Below are minimum direct gap, surface energy, ionisation energy and electron affinity of 19 films with (010) faces that contain oxygen, calculated with PBE using GPAW.

<table>
<tr><th>crystal</th><th>crystal structure</th><th>film</th><th>minimum direct gap (eV)</th><th>surface energy (J/m²)</th><th>ionisation energy (eV)</th><th>electron affinity (eV)</th></tr>
<tr><td>GeSnO4(010)</td><td>P2_1/c</td><td>4.7 Å</td><td>1.961</td><td>0.894</td><td>8.2</td><td>6.2</td></tr>
<tr><td>SiO2(010)</td><td>Pna2_1</td><td>7.1 Å</td><td>3.634</td><td>1.843</td><td>8.0</td><td>4.4</td></tr>
<tr><td>SiGeO4(010)</td><td>Cmmm</td><td>9.3 Å</td><td>1.833</td><td>1.008</td><td>7.5</td><td>5.7</td></tr>
<tr><td>Al2O3(010)</td><td>Pnnm</td><td>19.4 Å</td><td>3.258</td><td>1.569</td><td>7.4</td><td>4.2</td></tr>
<tr><td>CaV2O6(010)</td><td>C2/m</td><td>3.7 Å</td><td>2.604</td><td>0.337</td><td>7.2</td><td>4.7</td></tr>
<tr><td>NbBiO4(010)</td><td>P2/c</td><td>5.7 Å</td><td>2.887</td><td>0.414</td><td>7.1</td><td>4.4</td></tr>
<tr><td>NbAlO4(010)</td><td>Cmmm</td><td>9.9 Å</td><td>1.453</td><td>0.371</td><td>7.1</td><td>5.6</td></tr>
<tr><td>ZrHfO4(010)</td><td>Pc</td><td>15.2 Å</td><td>3.468</td><td>1.694</td><td>7.0</td><td>3.6</td></tr>
<tr><td>TaVO5(010)</td><td>P2_1/m</td><td>7.5 Å</td><td>1.788</td><td>0.484</td><td>6.7</td><td>5.0</td></tr>
<tr><td>SiGeN2O(010)</td><td>Cc</td><td>11.4 Å</td><td>2.391</td><td>1.736</td><td>6.6</td><td>4.2</td></tr>
<tr><td>AlInO3(010)</td><td>Cc</td><td>9.2 Å</td><td>2.051</td><td>1.153</td><td>6.6</td><td>4.5</td></tr>
<tr><td>In2O3(010)</td><td>Pbcn</td><td>11.2 Å</td><td>0.207</td><td>1.360</td><td>6.4</td><td>6.2</td></tr>
<tr><td>HfSnO4(010)</td><td>P2_1/m</td><td>5.2 Å</td><td>1.691</td><td>1.516</td><td>6.1</td><td>4.5</td></tr>
<tr><td>Ta2O5(010)</td><td>Pmmn</td><td>6.6 Å</td><td>2.921</td><td>0.649</td><td>5.6</td><td>3.7</td></tr>
<tr><td>Mg3CdO4(010)</td><td>Cm</td><td>5.1 Å</td><td>1.951</td><td>1.119</td><td>5.4</td><td>3.5</td></tr>
<tr><td>Sc2TiSiO7(010)</td><td>Cm</td><td>4.4 Å</td><td>3.199</td><td>1.297</td><td>5.3</td><td>2.2</td></tr>
<tr><td>Ba2LaTaO6(010)</td><td>C2/m</td><td>9.2 Å</td><td>2.049</td><td>1.090</td><td>5.0</td><td>3.0</td></tr>
<tr><td>Mg3ZnO4(010)</td><td>C2/m</td><td>4.5 Å</td><td>0.669</td><td>2.028</td><td>4.3</td><td>3.7</td></tr>
<tr><td>Na2ZnGeO4(010)</td><td>C2/m</td><td>4.5 Å</td><td>0.925</td><td>0.943</td><td>4.1</td><td>3.2</td></tr>
</table>

Where the electron affinity is larger, the ionisation energy is mostly higher as well. In2O3(010) and SiO2(010) go against this: In2O3(010) has the larger electron affinity (6.2 eV vs 4.4 eV), yet its ionisation energy is lower (6.4 eV vs 8.0 eV).